Table of densities of states near the Fermi level for crystals that contain lanthanum

Using Elk, I obtained the densities of states near the Fermi level of 7 crystals that contain lanthanum at the AM05 level. These calculated values are listed in the table. For the geometries, I used structures relaxed beforehand with a different method, PBEsol. Unlike the other columns, the mean atomic mass is not a result of the calculations but is fixed by the formula.

\begin{tabular}{lrr}
\hline
crystal & DOS within 0.2 eV of the Fermi level (states/eV per atom) & mean atomic mass (u) \\
\hline
La2PtO4 (I4/mmm) & 0.3 & 76.7 \\
LaZn5 (P6/mmm) & 0.4 & 77.6 \\
LaS (rock salt) & 0.6 & 85.5 \\
LaGe3 (Cu3Au type) & 0.6 & 89.2 \\
La3In (P6\_3/mmc) & 1.3 & 132.9 \\
LaPt5 (P6/mmm) & 0.7 & 185.7 \\
LaBi3 (Cu3Au type) & 0.6 & 191.5 \\
\hline
\end{tabular}

The density of states near the Fermi level ranges from 0.3 states/eV per atom for La2PtO4 to 1.3 states/eV per atom for La3In. Crystals with a higher mean atomic mass tend to have a higher density of states near the Fermi level as well, although the trend is not strict. The trend breaks down for LaBi3 relative to La3In. Its mean atomic mass is higher, at 191.5 u against 132.9 u, but its density of states near the Fermi level is lower, at 0.6 states/eV per atom against 1.3 states/eV per atom.